The table below gives the outward shift of the neighbours and maximum shift of a host atom for 9 point defects in crystals that contain silicon. All values were obtained from PET-OMAD-S calculations carried out in UPET.

```
crystal,crystal structure,defect,mean outward shift of neighbours (Å),max. shift of a host atom (Å)
Si9Ge,Cm,"Si vacancy (site 9 of 9), cell of 29 atoms",-0.4,0.745
TiTaSi4,Amm2,"Ti-on-Si antisite (site 3 of 4), cell of 30 atoms",0.1,0.157
Li15Si4,I-43d,"Si vacancy, cell of 37 atoms",0.1,0.205
CoNiSi4,R-3m,"Si-on-Ni antisite, cell of 24 atoms",0.1,0.097
Pt4SiGe,Cmmm,"Ge vacancy, cell of 23 atoms",-0.1,0.088
WSi2,I4/mmm,"W-on-Si antisite, −1.2% biaxial strain in the (001) plane, cell of 27 atoms",0.0,0.032
SiO2,P3_221,"O vacancy, cell of 26 atoms",-0.3,0.435
Si5PbC6,Pm,"C vacancy (site 1 of 6), cell of 23 atoms",0.2,0.447
Pd3Pt3Si2Ge,P-62m,"Si-on-Pd antisite, cell of 27 atoms",0.0,1.160
```

The largest maximum shift of a host atom in the table belongs to the Si-on-Pd antisite in Pd3Pt3Si2Ge (1.160 Å) and the smallest maximum shift of a host atom to the W-on-Si antisite in WSi2 (0.032 Å). Across the crystals listed, the outward shift of the neighbours gives no reliable indication of the maximum shift of a host atom. A mean maximum shift of a host atom of 0.664 Å is found for the 3 crystals that contain germanium, and one of 0.229 Å for all others.